Table 1 gives calculated values of volume per atom, formation energy and density for 15 crystals that contain titanium. The calculations used LDA and were run in VASP. The mean atomic mass requires no calculation beyond the formula of each crystal.

| crystal | volume per atom (Å³) | formation energy (eV/atom) | density (g/cm³) | mean atomic mass (u) |
|---|---|---|---|---|
| Zr2Hf2Ti3N7 (R3m) | 10.4 | -2.16 | 8.9 | 55.79 |
| Ti2VMoSi8 (P4/mmm) | 13.2 | -0.51 | 4.9 | 38.94 |
| SrTiSeO2 (Pmm2) | 16.7 | -2.61 | 4.9 | 49.29 |
| Hf3TiMo2N6 (P-62m) | 10.2 | -1.61 | 11.6 | 71.61 |
| TiO (P-62m) | 9.8 | -3.04 | 5.4 | 31.93 |
| La2ScTi (Pmm2) | 24.8 | 0.27 | 6.2 | 92.66 |
| Ti2Ag (I4/mmm) | 16.0 | -0.09 | 7.0 | 67.87 |
| Ti3WO8 (Cm) | 11.0 | -3.13 | 5.7 | 37.95 |
| HfTiSi4 (C2/m) | 14.7 | -0.66 | 6.4 | 56.45 |
| Hf3TiSe8 (C2/m) | 22.7 | -1.15 | 7.4 | 101.26 |
| TiTaW2Si4 (Pmm2) | 14.6 | -0.29 | 10.0 | 88.60 |
| Ti4NbN5 (R-3m) | 9.4 | -2.04 | 6.3 | 35.44 |
| TiFe5Co6 (P2/m) | 10.8 | -0.03 | 8.7 | 56.72 |
| Ti3Mo3C5 (Cm) | 10.7 | -0.62 | 7.0 | 44.68 |
| TiNbMo2 (Heusler) | 15.5 | -0.12 | 8.9 | 83.17 |

In most cases, a larger volume per atom goes with a higher mean atomic mass. A counterexample is found in Ti2VMoSi8 and Hf3TiMo2N6. With 13.2 Å³ against 10.2 Å³, Ti2VMoSi8 has the larger volume per atom. With 38.94 u against 71.61 u, its mean atomic mass is still lower than that of Hf3TiMo2N6. The mean volume per atom is 10.0 Å³ over the 3 crystals that contain nitrogen. Over all other crystals it is 15.0 Å³. Across the table, the volume per atom is largest for La2ScTi and smallest for Ti4NbN5. The two values are 24.8 Å³ and 9.4 Å³. HfTiSi4 and TiTaW2Si4 have nearly the same volume per atom, 14.7 Å³ and 14.6 Å³. Their mean atomic masses differ clearly, at 56.45 u and 88.60 u.

The densities here are likely slightly too high. LDA usually gives volumes a little smaller than measured.